## Crystals that contain titanium compared by volume per atom, transverse speed of sound, elastic constant C13 and elastic constant C12

The volume per atom, transverse speed of sound, elastic constant C13 and elastic constant C12 of 8 crystals that contain titanium were calculated with MACE-MPA-0, using MACE 0.3.16, and are collected in the table.

| crystal | structure | volume per atom (Å³) | transverse speed of sound (km/s) | C13 (GPa) | C12 (GPa) |
|---|---|---|---|---|---|
| Ti3Nb2N5 | R-3m | 10.06 | 4.6 | 215.64 | 169.90 |
| TiGaCo2 | P4/mmm | 12.45 | 3.1 | 156.55 | 97.46 |
| TiCr2WC2 | P4mm | 10.84 | 4.0 | 142.52 | 258.59 |
| TiCo6Si3Ge3 | P3m1 | 12.51 | 3.6 | 122.30 | 116.09 |
| TiAlBi2O6 | P4/mmm | 11.76 | 3.1 | 117.99 | 91.33 |
| NaTi2BiO6 | P4/mmm | 11.89 | 3.8 | 117.02 | 95.43 |
| Ti4AlAsC2 | P-6m2 | 13.52 | 4.3 | 97.92 | 111.78 |
| TiSn3S8 | R-3m | 22.92 | 2.6 | 25.71 | 30.48 |

On the whole, the volume per atom is smaller where the elastic constant C13 is higher. Compare TiGaCo2 with TiAlBi2O6: the elastic constant C13 is 156.55 GPa and 117.99 GPa respectively, so TiGaCo2 has the higher elastic constant C13, yet its volume per atom is larger (12.45 Å³ against 11.76 Å³). TiSn3S8 has the largest volume per atom in the table (22.92 Å³) and Ti3Nb2N5 the smallest (10.06 Å³).